Results for crystals that contain tellurium: formation energy and density

The table below lists the formation energy and density of 18 crystals that contain tellurium, calculated with rev-vdW-DF2 in VASP 6.6.1.

| crystal | structure | formation energy (eV/atom) | density (g/cm³) |
|---|---|---|---|
| TaWTe2Se2 | P3m1 | -0.42 | 9.09 |
| WMoTe4 | C2/m | -0.16 | 8.61 |
| Hf2TaNbTe8 | C2/m | -0.57 | 8.20 |
| WMo3Te6Se2 | Pmm2 | -0.30 | 7.97 |
| WMo3Te4Se3S | Pm | -0.45 | 7.52 |
| SnBi2Te4 | R-3m | -0.25 | 7.29 |
| NbTe2 | P6_3/mmc | -0.43 | 7.20 |
| Mo2Te3S | P-3m1 | -0.40 | 7.19 |
| SnPb2Sb2Te6 | R3m | -0.21 | 6.90 |
| MoSn2Te6 | C2/m | -0.09 | 6.87 |
| Sn4Te6SeS | P3m1 | -0.07 | 6.32 |
| GeTe | R3m | -0.11 | 6.03 |
| GaInTeSe2 | Cm | -0.35 | 5.99 |
| Ti2Te3Se | P3m1 | -0.71 | 5.93 |
| ScSbTe2Se | R3m | -0.78 | 5.80 |
| Sn4Te2Se3S2O | Pm | -0.39 | 5.73 |
| Sn4TeSe3S4 | Pm | -0.38 | 5.27 |
| BeGeTeSe | P-6m2 | -0.14 | 4.49 |

The highest formation energy in the table belongs to Sn4Te6SeS (-0.07 eV/atom), and the lowest to ScSbTe2Se (-0.78 eV/atom). I see no clear relation between the formation energy and the density in this table.